### Calculated values of band gap and electron affinity for films with (001) faces

We report the band gap and electron affinity of 9 films with (001) faces. Each value was calculated with LDA, as implemented in SIESTA 5.4.2. The geometries entering these calculations had been relaxed with PBE.

```
crystal,crystal structure,film,band gap (eV),electron affinity (eV)
GeO2(001),rutile,8.7 Å,0.2,7.0
RuP4(001),P-1,11.7 Å,0.2,5.0
OsS2(001),Pa-3,11.3 Å,0.3,4.9
Nb3N5(001),Cmcm,5.2 Å,0.4,5.2
Ag2SO4(001),Fddd,12.3 Å,1.3,5.2
CaSnO3(001),Pnma,5.6 Å,1.8,3.6
HfCdO3(001),C2/m,21.2 Å,2.4,4.1
ScAlO3(001),Pnma,5.0 Å,3.2,3.0
YNbO4(001),P2/c,5.3 Å,4.0,3.5
```

The band gap mostly decreases as the electron affinity increases. Ag2SO4(001) departs from this trend. Its electron affinity is larger than that of OsS2(001) (5.2 eV against 4.9 eV), yet its band gap is larger (1.3 eV against 0.3 eV). The electron affinity spans from 3.0 eV for ScAlO3(001) to 7.0 eV for GeO2(001).